We calculate the densities of states near the Fermi level of 12 crystals that contain gallium with WC in Quantum ESPRESSO, and the table below gives the results. We relax the crystal structures with PBEsol before these calculations. The formula alone gives the mean atomic mass, so this column is not a calculated result.

| crystal | structure | mean atomic mass (u) | DOS within 0.2 eV of the Fermi level (states/eV per atom) |
|---|---|---|---|
| Ga3Sb2P | P3m1 | 81 | 0.05 |
| Ga2PN | P3m1 | 46 | 0.08 |
| GaBSb2 | P3m1 | 81 | 0.11 |
| GaIn2As2N | P3m1 | 77 | 0.13 |
| GaInSbP | R3m | 84 | 0.15 |
| La2TiGaO6 | P4/mmm | 49 | 0.33 |
| GaIn2 | I4/mmm | 100 | 0.39 |
| GaCuO2 | P3m1 | 41 | 0.41 |
| NbGaNi2 | P4/mmm | 70 | 0.68 |
| Ga2Fe6C | P4/mmm | 54 | 0.71 |
| Ti3Nb3Ga2 | Pmm2 | 70 | 1.32 |
| Ta3Nb3Ga2 | Pmm2 | 120 | 1.33 |

No clear tendency connects mean atomic mass and density of states near the Fermi level in the table. Of all entries, Ta3Nb3Ga2 shows the highest density of states near the Fermi level (1.33 states/eV per atom) and Ga3Sb2P the lowest density of states near the Fermi level (0.05 states/eV per atom). Among the crystals that contain niobium, 3 in all, the mean density of states near the Fermi level is 1.11 states/eV per atom. For the rest it is 0.26 states/eV per atom.